What you see in the table are the electron affinity and mean nearest-neighbour distance of 13 films with (110) faces, calculated with r2SCAN using the unnamed code.

```
crystal          crystal structure    film  electron affinity (eV)  mean nearest-neighbour distance (Å)
GeO2(110)                   rutile  15.6 Å                    5.95                               1.8506
AlN(110)               zinc blende  18.6 Å                    2.50                               1.8664
TaCrO4(110)                 I4_1md   4.6 Å                    4.74                               1.8672
YTaO4(110)                    C2/c   9.5 Å                    1.07                               1.9531
ZrO2(110)                   P2_1/c   3.6 Å                    2.42                               1.9845
BAs(110)               zinc blende  10.2 Å                    4.70                               2.0383
Sr2SnO4(110)                  Cmce  13.0 Å                    2.54                               2.1401
YSc3InN5(110)                 I4mm   9.2 Å                    2.50                               2.2171
VCoSi(110)            half-Heusler  15.3 Å                    4.42                               2.2872
HfNiGe(110)           half-Heusler   8.2 Å                    3.97                               2.4417
ZnBeTe2(110)                 I-42d  10.3 Å                    3.32                               2.4659
Hf2InPt2Sb(110)              I-42d   4.5 Å                    4.04                               2.6250
MgZnTe2(110)                 I-42d  11.1 Å                    3.18                               2.6506
```

If you scan the electron affinity column, the top value belongs to GeO2(110) with 5.95 eV and the bottom value to YTaO4(110) with 1.07 eV. If you look for a relation between the mean nearest-neighbour distance and the electron affinity here, you won't find a clear one. For AlN(110) and TaCrO4(110) the mean nearest-neighbour distance is almost equal, 1.8664 Å versus 1.8672 Å. The electron affinity is not: 2.50 eV versus 4.74 eV.